Crystals that contain bismuth: volume per atom and density

This table holds volume per atom and density for 10 crystals that contain bismuth. The values come from PBE+rVV10L calculations in VASP. Unlike the other columns, the mean atomic mass follows directly from the formula.

| crystal | structure | volume per atom (Å³) | density (g/cm³) | mean atomic mass (u) |
|---|---|---|---|---|
| CoBiO3 | P4mm | 11.53 | 9.1 | 63.18 |
| KHf2BiO6 | P4/mmm | 13.89 | 8.4 | 70.11 |
| Zn2BiBr | R3m | 31.42 | 5.5 | 104.91 |
| Bi2SbS3 | P3m1 | 26.97 | 6.5 | 105.98 |
| AlGaBi2 | R3m | 32.81 | 6.5 | 128.67 |
| Ba2Ag2BiAs | P-6m2 | 30.48 | 7.0 | 129.05 |
| Bi2SbSe3 | P3m1 | 29.36 | 7.3 | 129.44 |
| BiSbTe3 | R3m | 33.68 | 7.0 | 142.71 |
| BiSe | NiAs type | 27.58 | 8.7 | 143.98 |
| Bi2SbTe3 | P3m1 | 33.95 | 7.5 | 153.75 |

- Volume per atom and mean atomic mass mostly rise together here.
- AlGaBi2 runs against this: its volume per atom is larger than that of BiSe (32.81 Å³ against 27.58 Å³), but its mean atomic mass is lower (128.67 u against 143.98 u).
- The volume per atom ranges from 11.53 Å³ for CoBiO3 to 33.95 Å³ for Bi2SbTe3.
- The volume per atom increases at every step of the series Bi2SbS3 26.97 Å³, Bi2SbSe3 29.36 Å³, Bi2SbTe3 33.95 Å³, where one element moves down a group.